The following table contains the calculated Young's modulus, density, Poisson's ratio and bulk modulus for 20 crystals that contain tellurium. All values were obtained with PET-OMAD-S in UPET 0.3.1.

\begin{tabular}{lrrrrr}
\hline
crystal & structure & Young's modulus (GPa) & density (g/cm³) & Poisson's ratio & bulk modulus (GPa) \\
\hline
Te2Se7 & P1 & 53.67 & 5.84 & 0.2010 & 30 \\
LiYTe2 & R-3m & 53.25 & 5.30 & 0.2019 & 30 \\
Al2TeS2 & I4\_1md & 51.25 & 3.27 & 0.2121 & 30 \\
Ga4Te3Se3 & C2 & 43.03 & 5.40 & 0.2161 & 25 \\
HfSnTe4 & I-4 & 22.89 & 6.25 & 0.2275 & 14 \\
Hf2Sn2TeS7 & Cm & 55.57 & 5.51 & 0.2586 & 38 \\
Li2Te & antifluorite & 38.85 & 3.51 & 0.2647 & 28 \\
PbTe & rock salt & 50.95 & 8.32 & 0.2855 & 40 \\
Sn3TeSe2 & P-3m1 & 59.32 & 6.39 & 0.2865 & 46 \\
Pb2TeSe & P4/mmm & 54.09 & 8.28 & 0.2965 & 44 \\
ScCuTe2 & R-3m & 61.57 & 6.51 & 0.3431 & 65 \\
LaPb3Te4 & Pm-3m & 38.77 & 7.82 & 0.3584 & 46 \\
Mg6TeSe3S2 & C2 & 38.82 & 3.07 & 0.3597 & 46 \\
Zn3HgTe2Se2 & P3m1 & 42.22 & 6.31 & 0.3604 & 50 \\
AlAuTe2 & R-3m & 66.74 & 8.46 & 0.3618 & 80 \\
Cd6TeSe3S2 & C2 & 42.61 & 5.48 & 0.3632 & 52 \\
La3TeS2 & I4/mmm & 44.23 & 6.15 & 0.3741 & 59 \\
MoTeS & F-43m & 43.27 & 6.49 & 0.3849 & 63 \\
Cd2Pb2TeSe2S & Pc & 27.86 & 7.66 & 0.3960 & 45 \\
PdPtTe2 & P-3m1 & 65.49 & 10.81 & 0.4053 & 115 \\
\hline
\end{tabular}

The Poisson's ratio was highest for PdPtTe2 (0.4053) and lowest for Te2Se7 (0.2010). Crystals with a higher bulk modulus generally had a higher Poisson's ratio, although the trend was not strict. For ScCuTe2 and Cd2Pb2TeSe2S, the relation was reversed: ScCuTe2 had the higher bulk modulus (65 GPa, compared with 45 GPa), yet its Poisson's ratio (0.3431) was lower than that of Cd2Pb2TeSe2S (0.3960). Te2Se7 and HfSnTe4 also ran counter to the tendency, in that Te2Se7 had a higher bulk modulus than HfSnTe4 (30 GPa and 14 GPa, respectively) but a Poisson's ratio that was lower (0.2010 compared with 0.2275).

These calculations did not establish whether every crystal listed can be synthesised. Some are known only as hypothetical structures.